The following table summarises surface energy, mean nearest-neighbour distance and band gap for 14 films that contain aluminium. The values were computed in VASP 6.6.1 at the PBEsol level.

\begin{tabular}{lrrrrr}
\hline
crystal & crystal structure & film & surface energy (J/m²) & mean nearest-neighbour distance (Å) & band gap (eV) \\
\hline
Sc4AlInN6(010) & C2/m & 14.1 Å & 2.73 & 2.11 & 0.5 \\
NbAl3(100) & I4/mmm & 5.8 Å & 2.20 & 2.69 & 0.0 \\
Al4C3(11-20) & R-3m & 6.7 Å & 1.96 & 1.95 & 1.4 \\
TiAl2(001) & Cmcm & 3.8 Å & 1.86 & 2.69 & 0.0 \\
AlNi(10-10) & R-3m & 7.0 Å & 1.61 & 2.36 & 0.0 \\
AlGaIn4N6(010) & Cm & 10.2 Å & 1.59 & 1.98 & 0.7 \\
Mn2AlAu(110) & Pmmm & 9.0 Å & 1.51 & 2.64 & 0.0 \\
LaAl3Cu(100) & I4mm & 8.5 Å & 1.45 & 2.60 & 0.0 \\
Al5Ni(001) & P2/m & 6.6 Å & 1.02 & 2.65 & 0.0 \\
AlGaPN(11-20) & P3m1 & 5.3 Å & 0.73 & 1.97 & 1.0 \\
AlGa3As2P2(11-20) & R3m & 3.9 Å & 0.64 & 2.33 & 1.7 \\
Al2SbP(11-20) & P3m1 & 6.1 Å & 0.63 & 2.42 & 0.5 \\
AlGa4Sb5(100) & Imm2 & 6.5 Å & 0.61 & 2.65 & 0.0 \\
AlGaSbAs(11-20) & P3m1 & 8.3 Å & 0.54 & 2.48 & 1.0 \\
\hline
\end{tabular}

On the whole, the band gap is smaller where the mean nearest-neighbour distance is larger, although the tendency is not strict. The tendency does not hold for AlGaSbAs(11-20) compared with Sc4AlInN6(010). With mean nearest-neighbour distance values of 2.48 Å and 2.11 Å, their band gaps are 1.0 eV and 0.5 eV, so the band gap of AlGaSbAs(11-20) is larger.